Calculated change in volume per atom and density of states near the Fermi level for zinc-doped crystals

The change in volume per atom and density of states near the Fermi level in this table come from PBE calculations in GPAW and cover 11 zinc-doped crystals.

| crystal | crystal structure | defect | change in volume (%) | DOS within 0.4 eV of the Fermi level (states/eV per atom) |
|---|---|---|---|---|
| NaLiGaH2 | I4mm | Zn-doped, cell of 25 atoms | -0.3 | 0.11 |
| W4Si7Ge | Amm2 | Zn-doped, cell of 24 atoms | 0.6 | 0.24 |
| WSiGe | I4mm | Zn-doped, cell of 27 atoms | -0.1 | 0.25 |
| Al5AuW2 | P4/mmm | Zn-doped, cell of 32 atoms | -1.2 | 0.26 |
| CoSi2 | fluorite | Zn-doped, cell of 24 atoms | 2.5 | 0.27 |
| CoNi2RuSi8 | P2/m | Zn-doped, cell of 24 atoms | 2.9 | 0.29 |
| Ga3CoCu | P3m1 | Zn-doped, cell of 30 atoms | 2.0 | 0.31 |
| ZrCdCu2 | Heusler | Zn-doped, cell of 32 atoms | 0.5 | 0.37 |
| Li | hcp | Zn-doped, cell of 36 atoms | -2.6 | 0.44 |
| Fe9Co7 | Pm-3m | Zn-doped, cell of 32 atoms | 0.5 | 0.62 |
| AlFe | CsCl type | Zn-doped, cell of 32 atoms | 0.4 | 1.08 |

I looked for a link between change in volume per atom and density of states near the Fermi level here and did not find a clear one. Of all entries, Zn-doped AlFe has the highest density of states near the Fermi level, at 1.08 states/eV per atom, and Zn-doped NaLiGaH2 has the lowest, at 0.11 states/eV per atom.